# Films with (100) faces: ionisation energy and band gap

The table below lists the ionisation energy and band gap of 14 films with (100) faces, which we calculate with PBE in CP2K 2026.2.

| crystal | crystal structure | film | ionisation energy (eV) | band gap (eV) |
|---|---|---|---|---|
| SiO2(100) | rutile | 8.5 Å | 8.983 | 4.718 |
| ZrO2(100) | Pca2_1 | 5.3 Å | 7.242 | 3.803 |
| ZrSiO4(100) | I-4m2 | 5.6 Å | 5.984 | 3.096 |
| SiGeN2O(100) | – | 10 Å, N at the surface | 6.905 | 2.906 |
| Zn5TeS4(100) | I-4m2 | 4.0 Å | 5.118 | 1.754 |
| NbGaO4(100) | Cmmm | 6.5 Å | 7.566 | 1.676 |
| Nb2O5(100) | C2/m | 13.0 Å | 5.819 | 1.456 |
| In2SeS(100) | Pmn2_1 | 8.2 Å | 5.713 | 1.306 |
| Li3PSe4(100) | I-42m | 14.9 Å | 5.362 | 1.259 |
| SnPb4S5(100) | I4/mmm | 8.5 Å | 4.542 | 1.189 |
| Si2Sn(100) | C2/m | 12.3 Å, H-capped | 4.477 | 0.670 |
| Sn4PbTe4Se(100) | I4mm | 9.0 Å | 4.545 | 0.565 |
| SiGe2Pb(100) | Pmn2_1 | 8.4 Å | 4.708 | 0.205 |
| K2PdAs2(100) | Cmcm | 13.2 Å | 2.498 | 0.188 |

In most cases, a crystal with a larger band gap also has a higher ionisation energy. An exception is ZrSiO4(100): its band gap of 3.096 eV is larger than that of NbGaO4(100) (1.676 eV), while its ionisation energy of 5.984 eV is lower than that of NbGaO4(100) (7.566 eV).

The same happens for Zn5TeS4(100) and Nb2O5(100). Here Zn5TeS4(100) has the larger band gap of the two, 1.754 eV against 1.456 eV for Nb2O5(100), and yet its ionisation energy is lower, at 5.118 eV compared with 5.819 eV. The 6 crystals that contain oxygen have a mean ionisation energy of 7.083 eV, the others a mean of 4.620 eV. SiO2(100) has the highest ionisation energy in the table, 8.983 eV, and K2PdAs2(100) has the lowest, 2.498 eV.